## Crystals of two elements and their Young's modulus, elastic constant C13, minimum direct gap and elastic constant C33

Listed here are 7 crystals of two elements with their Young's modulus, elastic constant C13, minimum direct gap and elastic constant C33, calculated with PBE in Quantum ESPRESSO.

```
crystal,Young's modulus (GPa),C13 (GPa),minimum direct gap (eV),C33 (GPa)
HfO2 (P4_2/mnm),264,143,3.96,462.84
ZrO2 (P4_2/mnm),239,139,3.58,436.57
ZrO2 (I4_1/amd),110,134,4.12,210.08
CrSi2 (P6_422),372,105,0.52,409.53
SiC (R-3m),378,42,1.84,486.38
GeSe (R3m),59,21,0.49,34.09
Li3N (P6/mmm),84,7,1.27,143.37
```

The minimum direct gap ranges from 0.49 eV for GeSe to 4.12 eV for ZrO2 (I4_1/amd). In general, a higher elastic constant C13 goes with a larger minimum direct gap, with some exceptions. Compare HfO2 and ZrO2 (I4_1/amd). The elastic constant C13 is 143 GPa for HfO2 and 134 GPa for ZrO2 (I4_1/amd). The minimum direct gap of HfO2, 3.96 eV, is nevertheless smaller than that of ZrO2 (I4_1/amd), 4.12 eV. The mean minimum direct gap is 3.89 eV over the 3 crystals that contain oxygen and 1.03 eV over the remaining ones.